The 12 films that contain zinc in the table below are compared by their minimum direct gap and mean nearest-neighbour distance, which were computed with VASP at the r2SCAN level.

```
crystal,crystal structure,film,minimum direct gap (eV),mean nearest-neighbour distance (Å)
Mg3ZnCd2Te6(010),Cm,20.4 Å,2.130,2.729
ZnHg4Te5(11-20),R3m,9.1 Å,1.111,2.726
ZnSnSb2(110),I-42d,4.5 Å,0.998,2.667
Zn5HgTe6(010),Cm,19.5 Å,1.545,2.640
MgZn2Te3(11-20),P3m1,6.5 Å,2.470,2.626
ZnCdTe2(11-20),P3m1,4.4 Å,2.874,2.621
MgZn3CdSe5(100),Imm2,6.1 Å,2.121,2.455
MgZnSe2(110),I-42d,6.2 Å,2.895,2.426
Zn2CdSe3(11-20),P3m1,4.1 Å,2.627,2.411
Zn2CdS3(110),Cmc2_1,11.7 Å,2.614,2.330
ZnS(10-10),wurtzite,13.1 Å,2.795,2.288
MgZnO2(11-20),P3m1,8.2 Å,2.626,1.923
```

The mean nearest-neighbour distance and the minimum direct gap appear to be inversely linked, since a larger mean nearest-neighbour distance generally comes with a smaller minimum direct gap in this set. When ZnCdTe2(11-20) and Zn2CdS3(110) are compared, the tendency is reversed: ZnCdTe2(11-20) has the larger mean nearest-neighbour distance, 2.621 Å against 2.330 Å, yet its minimum direct gap is larger, 2.874 eV against 2.614 eV. The same kind of deviation also appears for MgZnSe2(110) and MgZnO2(11-20). Although MgZnSe2(110) has the larger mean nearest-neighbour distance, with 2.426 Å compared to 1.923 Å for MgZnO2(11-20), its minimum direct gap is larger, at 2.895 eV against 2.626 eV. Of all the crystals in the table, MgZnSe2(110) has the largest minimum direct gap at 2.895 eV, while ZnSnSb2(110) has the smallest minimum direct gap at 0.998 eV.